**Lattice parameter a, density and band gap of crystals with the cubic perovskite structure**

Each row of the table belongs to one of 7 crystals with the cubic perovskite structure and shows its lattice parameter a, density and band gap, as VASP 6.6.1 calculates them with SG4.

| crystal | a (Å) | density (g/cm³) | band gap (eV) |
|---|---|---|---|
| BaGeO3 | 3.91 | 7.2 | 0.000 |
| CaGeO3 | 3.74 | 5.1 | 0.874 |
| BaZrO3 | 4.18 | 6.3 | 3.179 |
| SrSiO3 | 3.65 | 5.6 | 2.861 |
| BaPbO3 | 4.29 | 8.3 | 0.000 |
| SrSnO3 | 4.06 | 6.3 | 1.322 |
| BaSnO3 | 4.12 | 7.2 | 0.857 |

Of all entries, BaPbO3 has the largest lattice parameter a, at 4.29 Å, and SrSiO3 the smallest lattice parameter a, at 3.65 Å. The lattice parameter a and the density tend to rise together: a larger lattice parameter a usually comes with a higher density. BaZrO3 runs against this tendency: its lattice parameter a is larger than that of BaGeO3 (4.18 Å against 3.91 Å), yet its density is lower (6.3 g/cm³ against 7.2 g/cm³).